## Table of volume per atom, density of states near the Fermi level and formation energy for a set of crystals that contain phosphorus

For 12 crystals that contain phosphorus, the volume per atom, density of states near the Fermi level and formation energy have been calculated with r2SCAN, using the unnamed plane-wave code. The results are collected in the table below.

```
crystal     structure  volume per atom (Å³)  DOS within 0.2 eV of the Fermi level (states/eV per atom)  formation energy (eV/atom)
Cs2AuPBr6      P4/mmm                 31.91                                                       0.13                      -1.081
Ca4Bi2PN         Amm2                 26.52                                                       0.18                      -0.890
CaPt2P2        I4/mmm                 16.92                                                       0.35                      -0.829
Ta2BP            R-3m                 14.12                                                       0.36                      -0.711
ScBP2           P-3m1                 15.13                                                       0.24                      -0.484
TiInP2         P4/mmm                 18.47                                                       0.53                      -0.461
In5P3N2           R3m                 21.46                                                       0.07                      -0.079
TiP2           P6/mmm                 14.62                                                       0.91                      -0.047
Au3PS4          I-42m                 21.04                                                       0.03                       0.005
GaB3Sb2AsP         Pm                 17.39                                                       0.09                       0.172
BSbP2            P3m1                 20.33                                                       0.20                       0.220
InBP2           P-3m1                 17.25                                                       0.34                       0.312
```

The values of density of states near the Fermi level are bounded by those of TiP2 and Au3PS4, at 0.91 states/eV per atom and 0.03 states/eV per atom respectively. The table shows a tendency for the volume per atom to decrease as the density of states near the Fermi level increases, though not without exceptions. TiInP2 and ScBP2 form an exception: the higher density of states near the Fermi level belongs to TiInP2 (0.53 states/eV per atom, compared with 0.24 states/eV per atom), whereas its volume per atom (18.47 Å³) is larger than that of ScBP2 (15.13 Å³).

Calculations of this type do not indicate whether each of these crystals can be synthesised. Some are known only on paper.